# Results for crystals of three elements: band gaps

Using CP2K with LDA, I obtained the band gaps of 10 crystals of three elements, listed in the table below. All calculations used structures that had previously been relaxed with rev-vdW-DF2. The column with the mean atomic mass is determined by the formula of each crystal rather than by the calculations.

| crystal | structure | mean atomic mass (u) | band gap (eV) |
|---|---|---|---|
| B6PN5 | Cm | 14 | 0.000 |
| AlBP2 | Pmm2 | 25 | 0.386 |
| B2AsN | P3m1 | 28 | 0.000 |
| Zn3GeO4 | R3m | 42 | 0.175 |
| Sc2Ge2S5 | P-3m1 | 44 | 0.852 |
| AlBAs2 | P3m1 | 47 | 0.000 |
| ZnSnO2 | Pmm2 | 54 | 1.288 |
| GaInS2 | P-6m2 | 62 | 0.701 |
| AlB2Sb3 | Cmcm | 69 | 0.000 |
| Sn2AsBr | Pmn2_1 | 98 | 0.214 |

In this table I see no clear relation between the mean atomic mass and the band gap. I find a mean band gap of 0.077 eV for the 5 crystals that contain boron, and 0.646 eV for the rest.